# Formation energy, lattice parameter a and density of states near the Fermi level across crystals of space group I-4m2 that contain lead

Let's look at 6 crystals of space group I-4m2 that contain lead. We use VASP with r2SCAN to calculate their formation energy, lattice parameter a and density of states near the Fermi level, and the table sums them up. We work out the mean atomic mass from the formula, so it isn't a result of the calculations.

```json
[
  {"crystal": "SiPb", "mean atomic mass (u)": 117.6, "formation energy (eV/atom)": 0.60, "a (Å)": 5.5856, "DOS within 0.2 eV of the Fermi level (states/eV per atom)": 0.44},
  {"crystal": "Si7Pb3", "mean atomic mass (u)": 81.8, "formation energy (eV/atom)": 0.20, "a (Å)": 3.7795, "DOS within 0.2 eV of the Fermi level (states/eV per atom)": 0.32},
  {"crystal": "Ge2SnPb2C", "mean atomic mass (u)": 115.1, "formation energy (eV/atom)": 0.66, "a (Å)": 4.1834, "DOS within 0.2 eV of the Fermi level (states/eV per atom)": 0.23},
  {"crystal": "Ge3SnPb2", "mean atomic mass (u)": 125.2, "formation energy (eV/atom)": 0.18, "a (Å)": 4.4358, "DOS within 0.2 eV of the Fermi level (states/eV per atom)": 0.10},
  {"crystal": "Ge4SnPb", "mean atomic mass (u)": 102.7, "formation energy (eV/atom)": 0.13, "a (Å)": 4.2616, "DOS within 0.2 eV of the Fermi level (states/eV per atom)": 0.09},
  {"crystal": "Ge5Pb", "mean atomic mass (u)": 95.1, "formation energy (eV/atom)": 0.13, "a (Å)": 4.1499, "DOS within 0.2 eV of the Fermi level (states/eV per atom)": 0.06}
]
```

When the density of states near the Fermi level goes up, the formation energy mostly goes up with it. Compare SiPb with Ge2SnPb2C. With 0.44 states/eV per atom against 0.23 states/eV per atom, SiPb has the higher density of states near the Fermi level, yet its formation energy of 0.60 eV/atom comes out lower than the 0.66 eV/atom we find for Ge2SnPb2C.